The maximum gap near the Fermi level and maximum atomic spin moment of 8 point defects in crystals that contain oxygen are listed in the table below. All values were calculated at the HSE06 level with VASP.

```
crystal    crystal structure                      defect  max. gap near the Fermi level (eV)  max. spin moment of an atom (μB)
HfO2                P4_2/nmc                      25% Fe                                1.75                             3.531
LiLa2FeO6                R-3                     16.7% S                                0.91                             3.174
BaTiO3                   R3m  Ge-doped, cell of 35 atoms                                1.78                             0.718
BaLa2PdO5             P4/mbm  In-doped, cell of 36 atoms                                1.82                             0.703
AlCuO2              P6_3/mmc  Se-doped, cell of 32 atoms                                1.07                             0.438
CaTa4O11              P6_322  Hf-doped, cell of 32 atoms                                2.94                             0.406
ZrO2                  P2_1/c  Au-doped, cell of 24 atoms                                1.94                             0.368
Li3NbO4                I-43m   P-doped, cell of 32 atoms                                1.84                             0.327
```

The smallest maximum atomic spin moment is obtained for P-doped Li3NbO4, with 0.327 μB, and the largest for HfO2 with 25% Fe, with 3.531 μB. In most cases, the maximum gap near the Fermi level is smaller where the maximum atomic spin moment is larger. This tendency does not hold for Ge-doped BaTiO3 and Se-doped AlCuO2. Although Ge-doped BaTiO3 has the larger maximum atomic spin moment of the two (0.718 μB against 0.438 μB), its maximum gap near the Fermi level, 1.78 eV, is larger than that of Se-doped AlCuO2, 1.07 eV. An additional counterexample is provided by Hf-doped CaTa4O11 relative to P-doped Li3NbO4. The larger maximum atomic spin moment is found for Hf-doped CaTa4O11 (0.406 μB, as opposed to 0.327 μB), while the maximum gap near the Fermi level of Hf-doped CaTa4O11, at 2.94 eV, is larger than that of P-doped Li3NbO4 at 1.84 eV.